## Table of band gap and effective hole mass for crystals of space group P3m1 that contain nitrogen

For 7 crystals of space group P3m1 that contain nitrogen, the band gap and effective hole mass were computed with PBE using FLEUR, and the results are collected in the following table. The geometries were taken from an earlier relaxation with PBEsol.

```
crystal    band gap (eV)  hole mass (mₑ)
Ga2InN3             0.51           0.234
ZnSiN2              0.78           0.651
YScGaN3             0.80           0.653
ScInBN3             1.19           0.643
YGa2N3              1.37           1.054
ScGaInN3            1.63           0.680
Sc2AlGaN4           2.78           3.358
```

- The band gaps range from 0.51 eV for Ga2InN3 to 2.78 eV for Sc2AlGaN4.
- In general, the effective hole mass is larger where the band gap is larger.
- A counterexample is ScInBN3, whose band gap (1.19 eV) is larger than that of ZnSiN2 (0.78 eV) but whose effective hole mass (0.643 mₑ) is smaller than the value for ZnSiN2 (0.651 mₑ).
- A mean band gap of 1.60 eV is obtained for the 4 crystals that contain scandium, compared with 0.89 eV for the others.